## Crystals that contain magnesium compared by mean nearest-neighbour distance and band gap

Below are 15 crystals that contain magnesium with their mean nearest-neighbour distance and band gap, each calculated with PBE using GPAW.

| crystal | mean nearest-neighbour distance (Å) | band gap (eV) |
|---|---|---|
| MgSn2O3 (P2_1/m) | 2.0985 | 1.2 |
| Sr2MgWO6 (Fm-3m) | 2.1229 | 2.9 |
| MgZnO2 (R-3m) | 2.1346 | 2.4 |
| LiMgCo12P8 (P-6m2) | 2.2739 | 0.0 |
| SrMgF4 (P4/mmm) | 2.3043 | 5.7 |
| Mg4SiSn3As8 (P3m1) | 2.5240 | 0.0 |
| MgCdSe2 (R3m) | 2.6177 | 1.3 |
| Mg3As2 (Pn-3m) | 2.6911 | 0.5 |
| CaMgAsBr (Pmm2) | 2.7065 | 1.0 |
| Li2MgCd (P6_3/mmc) | 2.7732 | 0.0 |
| Mg5Te3Se2 (C2/m) | 2.7977 | 0.8 |
| Mg2CdSb2 (P-3m1) | 2.9206 | 0.0 |
| MgAu4Sn (F-43m) | 2.9528 | 0.0 |
| Mg5Al3 (Amm2) | 2.9971 | 0.0 |
| Y4MgScOs2 (R-3m) | 3.0480 | 0.0 |

- The band gap tends to be smaller where the mean nearest-neighbour distance is larger.
- One exception: CaMgAsBr has a larger mean nearest-neighbour distance than LiMgCo12P8 (2.7065 Å against 2.2739 Å), while its band gap is larger (1.0 eV against 0.0 eV).
- The band gap of LiMgCo12P8 is 0.0 eV, that of SrMgF4 5.7 eV, although their mean nearest-neighbour distance is nearly the same (2.2739 Å against 2.3043 Å).
- The mean nearest-neighbour distance is largest for Y4MgScOs2 (3.0480 Å) and smallest for MgSn2O3 (2.0985 Å).

Some of these crystals exist only on paper, and calculations of this kind cannot show whether all of them can be made.